Crystals of space group P4mm that contain nickel: volume per atom, basal-plane product of resistivity and mean free path and maximum atomic spin moment

The table covers 9 crystals of space group P4mm that contain nickel. Their volume per atom, basal-plane product of resistivity and mean free path and maximum atomic spin moment were not measured but calculated, using PBE as implemented in VASP.

```
crystal   volume per atom (Å³)  basal-plane product of resistivity and mean free path (×10⁻¹⁶ Ω m²)  max. spin moment of an atom (μB)
AlCoNiPt                 12.62                                                                  9.4                             1.276
MnCoNiPt                 12.57                                                                  6.8                             2.889
TiGaCoNi                 12.88                                                                 12.1                             0.769
MnFe2Ni                  10.82                                                                  4.8                             2.217
CoNiCuPt                 12.48                                                                  6.7                             1.755
Fe2CoNi                  11.34                                                                  6.8                             2.504
TiCoNiAg                 13.64                                                                 27.4                             0.356
CoNi2Pt                  12.25                                                                  5.0                             1.820
FeNi2Pt                  12.49                                                                  5.2                             2.806
```

TiCoNiAg came out with the largest basal-plane product of resistivity and mean free path (27.4 ×10⁻¹⁶ Ω m²), while MnFe2Ni had the smallest (4.8 ×10⁻¹⁶ Ω m²). A larger basal-plane product of resistivity and mean free path tended to go with a larger volume per atom in this table. Not every pair followed it. Fe2CoNi had a larger basal-plane product of resistivity and mean free path than FeNi2Pt (6.8 ×10⁻¹⁶ Ω m² against 5.2 ×10⁻¹⁶ Ω m²), but a volume per atom of 11.34 Å³, which was smaller than the 12.49 Å³ of FeNi2Pt. The mean basal-plane product of resistivity and mean free path was 6.6 ×10⁻¹⁶ Ω m² for the 5 crystals that contain platinum and 12.8 ×10⁻¹⁶ Ω m² for the rest.